The numbers below are calculated, not measured. They give distance to the site's neighbours, maximum atomic spin moment and change in volume per atom for 11 point defects in crystals that contain indium, from PBEsol runs in the unnamed plane-wave code.

| crystal | crystal structure | defect | mean distance to neighbours (Å) | max. spin moment of an atom (μB) | change in volume (%) |
|---|---|---|---|---|---|
| Ti5In2CoN2 | I4/mmm | 20% Zr | 2.254 | 0.63 | 4.461 |
| In2Ni6BiSb | Pmm2 | 16.7% Mn | 2.621 | 2.35 | 2.586 |
| Sc2AlInO6 | R3 | Er-doped, cell of 40 atoms | 2.237 | 2.86 | 1.142 |
| In2O3 | R-3c | 25% Au | 2.214 | 0.82 | 0.897 |
| InCuSe2 | I-42d | 12.5% Fe | 2.376 | 2.67 | 0.378 |
| AlInFe2Co4 | R-3m | 25% Cr | 2.661 | 2.74 | 0.082 |
| CuInS2 | P-4m2 | Ni-doped, cell of 32 atoms | 2.214 | 0.60 | -0.406 |
| ScInN2 | R-3m | 7.69% Ti, +1.6% biaxial strain in the (0001) plane | 2.210 | 0.43 | -0.425 |
| InP | zinc blende | Ti-doped, cell of 32 atoms | 2.420 | 0.64 | -0.756 |
| In2Si2O7 | C2/m | B-doped, cell of 44 atoms | 1.483 | 0.40 | -1.428 |
| AlIn2Cu3O6 | C2/m | Zn-doped, cell of 36 atoms | 2.111 | 0.10 | -1.952 |

For change in volume per atom, Ti5In2CoN2 with 20% Zr is at the top with 4.461 %. Zn-doped AlIn2Cu3O6 is at the bottom with -1.952 %. There is a rough trend. A larger change in volume per atom mostly comes with a larger maximum atomic spin moment. The trend breaks for Ti5In2CoN2 with 20% Zr and AlInFe2Co4 with 25% Cr. Their changes in volume per atom are 4.461 % and 0.082 %, their maximum atomic spin moments 0.63 μB and 2.74 μB. So Ti5In2CoN2 with 20% Zr has the larger change in volume per atom but a smaller maximum atomic spin moment.